Calculations with SevenNet-0 in SevenNet provide the density, volume per atom and formation energy of the 8 crystals that contain manganese gathered in the table below. The mean atomic mass is listed alongside the calculated values, although it follows simply from the composition given by the formula.

| crystal | structure | density (g/cm³) | volume per atom (Å³) | mean atomic mass (u) | formation energy (eV/atom) |
|---|---|---|---|---|---|
| LiMn2S4 | spinel | 3.41 | 17.07 | 35.01 | -0.74 |
| MnCoAs2P2 | P2/m | 6.25 | 14.42 | 54.28 | -0.41 |
| LuMn4Al8 | I4/mmm | 5.20 | 15.01 | 46.97 | -0.36 |
| RbMnH3 | cubic perovskite | 3.75 | 12.69 | 28.69 | 0.01 |
| CaMnFeP2 | I-4m2 | 4.80 | 14.72 | 42.56 | -0.83 |
| KMnS2 | C2/c | 2.63 | 24.99 | 39.54 | -0.88 |
| LaMnAs | P4/nmm | 7.11 | 20.93 | 89.59 | -0.73 |
| MnFe2Pt | P3m1 | 11.69 | 12.85 | 90.43 | 0.11 |

The densities range from 2.63 g/cm³ for KMnS2 up to 11.69 g/cm³ for MnFe2Pt. The density broadly follows the mean atomic mass, so that crystals whose mean atomic mass is higher tend to have a density that is higher too. A departure from this tendency is seen for KMnS2 and RbMnH3. Of the two, KMnS2 has the higher mean atomic mass, 39.54 u compared with 28.69 u, whereas its density, 2.63 g/cm³, is lower than the 3.75 g/cm³ of RbMnH3. Density is the ratio of mean atomic mass to volume per atom, and in the comparison of KMnS2 with RbMnH3 the denominator decides the matter. Each atom of KMnS2 occupies 24.99 Å³, against 12.69 Å³ in RbMnH3, which more than offsets the greater mass of the atoms of KMnS2. LaMnAs and MnFe2Pt have nearly the same mean atomic mass, 89.59 u and 90.43 u, but their densities differ clearly, at 7.11 g/cm³ and 11.69 g/cm³.